Band gaps for a set of crystals that contain oxygen

For 20 crystals that contain oxygen, we calculated band gaps with r2SCAN, using VASP. The results are given in the following table. The crystal structures used here had been relaxed beforehand with PBE. Unlike the other columns, the mean atomic mass is taken from the formula and not from the calculations.

| crystal | mean atomic mass (u) | band gap (eV) |
|---|---|---|
| SiO2 (P3_221) | 20.0 | 6.23 |
| Al2O3 (R3m) | 20.4 | 4.83 |
| LiMnFeO4 (Imma) | 26.0 | 0.00 |
| Ca2NbMnO6 (P4/mmm) | 32.4 | 0.00 |
| Na2TeO4 (Fddd) | 33.9 | 2.85 |
| HfSi2GeO8 (C2) | 36.3 | 4.99 |
| TiZn2SnO6 (C2/m) | 39.3 | 2.63 |
| NaLaVO4 (I4mm) | 39.5 | 0.00 |
| MnFeAgO4 (Imma) | 40.4 | 0.00 |
| TaNbAl2N4O2 (P1) | 41.6 | 3.17 |
| Li2TiPbO4 (I-4m2) | 41.6 | 0.55 |
| Na5In3O4 (Cmmm) | 43.6 | 0.00 |
| SrZrO3 (Imma) | 45.4 | 4.09 |
| LuBO3 (R-3c) | 46.8 | 5.57 |
| CdNiO2 (Fd-3m) | 50.8 | 0.32 |
| WMoO5 (I4mm) | 51.4 | 0.00 |
| Hf2In2O7 (C2/m) | 63.5 | 3.11 |
| Zr2TiPb3O9 (P3m1) | 66.4 | 3.23 |
| NbRuPb2O6 (P4/mcc) | 70.4 | 0.00 |
| InAgTeO (P3m1) | 91.6 | 0.00 |

Comparing the band gap with the mean atomic mass across the table reveals no consistent pattern.